Films with (001) faces compared by mean nearest-neighbour distance, density of states near the Fermi level and work function

We ran LDA calculations in VASP 6.6.1 for 13 films with (001) faces, and the table gives their mean nearest-neighbour distance, density of states near the Fermi level and work function.

```
crystal        crystal structure                     film  mean nearest-neighbour distance (Å)  DOS within 0.2 eV of the Fermi level (states/eV per atom)  work function (eV)
NbC(001)               rock salt                   17.7 Å                                2.176                                                       0.38                3.99
Ba2IrO4(001)                   –  13 Å, Ba at the surface                                2.189                                                       0.49                2.36
Co3Cu2(001)                 Immm                   18.2 Å                                2.370                                                       1.21                4.60
Al5Co2(001)                 C2/m                    5.9 Å                                2.396                                                       0.62                4.44
NiCu(001)                   C2/m                    8.4 Å                                2.400                                                       1.22                5.01
TiSi(001)                   Pnma                    7.4 Å                                2.426                                                       1.04                4.30
ThN(001)               rock salt                   12.8 Å                                2.481                                                       0.43                2.21
MnSe(001)                      –  10 Å, Mn at the surface                                2.482                                                       0.88                4.40
VReW(001)                      –  13 Å, Re at the surface                                2.518                                                       0.59                4.95
TiSiGe(001)                 C2/c                   10.7 Å                                2.528                                                       0.63                4.12
TiTaSi4(001)                   –   8 Å, Ta at the surface                                2.533                                                       0.71                4.42
PtIrMo2(001)                   –  10 Å, Ir at the surface                                2.651                                                       0.80                5.39
Ti2Al3Si(001)                  –  12 Å, Si at the surface                                2.694                                                       0.53                4.15
```

We see no clear relation between the work function and the mean nearest-neighbour distance here. The mean nearest-neighbour distance ranges from 2.176 Å for NbC(001) up to 2.694 Å for Ti2Al3Si(001).